This memo collects calculated surface energy and mean nearest-neighbour distance for 9 films with (10-10) faces. The calculations were run with SevenNet-l3i5+D3(BJ) in SevenNet 0.13.0.

| crystal | crystal structure | film | surface energy (J/m²) | mean nearest-neighbour distance (Å) |
|---|---|---|---|---|
| AlP(10-10) | wurtzite | 10.0 Å | 1.040 | 2.325 |
| GaInS3(10-10) | R32 | 7.3 Å | 0.174 | 2.360 |
| Si5PbC6(10-10) | P31m | 14.4 Å | 2.930 | 1.877 |
| InN(10-10) | wurtzite | 9.2 Å | 1.451 | 2.113 |
| Na2MgPb(10-10) | P6_3/mmc | 8.9 Å | 0.592 | 3.055 |
| CsCdBr3(10-10) | P6_3/mmc | 6.6 Å | 0.140 | 2.968 |
| AlN(10-10) | wurtzite | 10.8 Å | 2.602 | 1.844 |
| CdS(10-10) | wurtzite | 7.2 Å | 0.481 | 2.474 |
| GaP(10-10) | wurtzite | 9.9 Å | 0.875 | 2.324 |

The highest surface energy in the table belongs to Si5PbC6(10-10) (2.930 J/m²), and the lowest belongs to CsCdBr3(10-10) (0.140 J/m²). In most cases, a larger mean nearest-neighbour distance goes together with a lower surface energy. Comparing Na2MgPb(10-10) with GaInS3(10-10) shows an exception. The mean nearest-neighbour distance of Na2MgPb(10-10) is larger (3.055 Å against 2.360 Å), while its surface energy is higher (0.592 J/m² against 0.174 J/m²).